The table lists the minimum direct gap and surface energy of 15 films with (11-20) faces that contain nitrogen, calculated with PBE in SIESTA 5.4.2.

| crystal | crystal structure | film | minimum direct gap (eV) | surface energy (J/m²) |
|---|---|---|---|---|
| BN(11-20) | wurtzite | 7.7 Å | 4.2 | 2.484 |
| AlN(11-20) | wurtzite | 7.8 Å | 2.8 | 2.436 |
| GaAlN2(11-20) | P3m1 | 9.5 Å | 2.3 | 2.035 |
| MgSiN2(11-20) | P3m1 | 6.2 Å | 1.8 | 1.020 |
| ScAlN2(11-20) | R-3m | 6.1 Å | 1.8 | 2.557 |
| ZnSiN2(11-20) | R3m | 4.6 Å | 1.4 | 1.472 |
| Al2InN3(11-20) | P3m1 | 6.5 Å | 1.3 | 1.628 |
| Ga2AsN(11-20) | P3m1 | 5.4 Å | 1.0 | 0.333 |
| AlGaAsN(11-20) | P3m1 | 5.4 Å | 0.8 | 0.419 |
| Ga2PN(11-20) | R3m | 5.3 Å | 0.8 | 0.705 |
| YScInN3(11-20) | P3m1 | 8.4 Å | 0.8 | 2.074 |
| GaInAsN(11-20) | P3m1 | 5.7 Å | 0.7 | 0.590 |
| In3AsPN(11-20) | P3m1 | 8.1 Å | 0.7 | 0.385 |
| Y2ScAlN4(11-20) | R3m | 8.2 Å | 0.6 | 2.087 |
| GaAl3N4(11-20) | R-3m | 7.3 Å | 0.2 | 2.895 |

The surface energy does not follow the minimum direct gap in any clear way here. The highest surface energy belongs to GaAl3N4(11-20) (2.895 J/m²), the lowest to Ga2AsN(11-20) (0.333 J/m²).